# Table of density, formation energy and volume per atom for crystals of space group R3c

Each row gives the calculated density, formation energy and volume per atom for one of 6 crystals of space group R3c. The calculations used PET-OMat-S+D3(BJ), run in UPET.

| crystal | density (g/cm³) | formation energy (eV/atom) | volume per atom (Å³) |
|---|---|---|---|
| Au3SbS3 | 8.97 | -0.183 | 21.4 |
| Ag3SbS3 | 6.04 | -0.189 | 21.3 |
| Cu3SbS3 | 5.63 | -0.233 | 17.2 |
| AlInSe3 | 5.53 | -0.615 | 22.7 |
| GaInS3 | 4.64 | -0.637 | 20.1 |
| ZnSnS3 | 4.64 | -0.530 | 20.1 |

A higher formation energy generally goes with a higher density. An exception is ZnSnS3. With a higher formation energy than AlInSe3 (-0.530 eV/atom and -0.615 eV/atom), it has the lower density (4.64 g/cm³ and 5.53 g/cm³). For the 3 entries that contain antimony, the mean density comes to 6.88 g/cm³. For the rest it is 4.94 g/cm³. The density increases at every step along Cu3SbS3 5.63 g/cm³, Ag3SbS3 6.04 g/cm³, Au3SbS3 8.97 g/cm³, where a single element is replaced by the one below it in the same group.